Surface energy, density of states near the Fermi level and maximum atomic spin moment of films that contain nickel

Listed: surface energy, density of states near the Fermi level and maximum atomic spin moment of 11 films that contain nickel, computed with PBE in GPAW 26.7.0.

| crystal | crystal structure | film | surface energy (J/m²) | DOS within 0.2 eV of the Fermi level (states/eV per atom) | max. spin moment of an atom (μB) |
|---|---|---|---|---|---|
| MnGaNi2(100) | I4/mmm | 5.7 Å | 1.775 | 0.670 | 3.797 |
| MnNiSb(110) | half-Heusler | 4.2 Å | 1.176 | 0.660 | 3.702 |
| MnFe2CoNi2(001) | P2/m | 6.1 Å | 1.873 | 0.732 | 3.114 |
| FeNi(11-20) | WC type | 7.5 Å | 2.212 | 1.098 | 2.912 |
| FeCoNi2(110) | Pmm2 | 6.1 Å | 2.000 | 1.083 | 2.846 |
| CoNiCu(11-20) | P3m1 | 5.0 Å | 2.058 | 1.146 | 1.895 |
| Co3NiCu2(100) | C2/m | 8.3 Å | 1.767 | 1.308 | 1.766 |
| NiCu(11-20) | R-3m | 5.0 Å | 1.987 | 1.253 | 0.541 |
| Ni2Cu3(001) | Immm | 6.3 Å | 2.308 | 1.218 | 0.369 |
| BaCoNiAs2(100) | I-4m2 | 6.1 Å | 0.790 | 0.557 | 0.000 |
| NiMoSi(110) | half-Heusler | 4.0 Å | 1.718 | 0.724 | 0.000 |

Similar density of states near the Fermi level does not imply similar maximum atomic spin moment, as shown by MnFe2CoNi2(001) (0.732 states/eV per atom, 3.114 μB) and NiMoSi(110) (0.724 states/eV per atom, 0.000 μB). The density of states near the Fermi level and the maximum atomic spin moment appear unrelated here. The mean maximum atomic spin moment is 3.538 μB for the 3 crystals that contain manganese and 1.291 μB for all others.